Here are 7 crystals that contain oxygen. The columns show volume per atom, minimum direct gap, effective electron mass and effective hole mass. These are calculated values. The method is LDA, and the program is GPAW.

| crystal | structure | volume per atom (Å³) | minimum direct gap (eV) | electron mass (mₑ) | hole mass (mₑ) |
|---|---|---|---|---|---|
| Cu3AgO2 | Cmce | 13.3 | 0.475 | 0.8 | 0.30 |
| ZrHfPb2O6 | P4mm | 13.8 | 2.555 | 0.3 | 0.54 |
| Zr3HfO8 | C222 | 13.7 | 4.103 | 0.6 | 1.14 |
| YAlO3 | P3m1 | 11.4 | 3.288 | 0.4 | 1.26 |
| Zn2SiO4 | I-42m | 11.8 | 3.269 | 0.4 | 1.66 |
| HfO2 | Pca2_1 | 10.7 | 4.511 | 1.8 | 1.95 |
| YTaSi2O8 | I-4m2 | 10.7 | 3.738 | 1.8 | 2.38 |

Compare the effective hole mass with the volume per atom. Crystals with a larger effective hole mass mostly have a smaller volume per atom. This is a tendency, not a rule. An exception is ZrHfPb2O6 compared with Cu3AgO2. Its effective hole mass is larger: 0.54 mₑ versus 0.30 mₑ. Its volume per atom is larger: 13.8 Å³ versus 13.3 Å³.

Measured volumes are usually a bit larger than those from LDA. Measured densities are correspondingly a bit lower.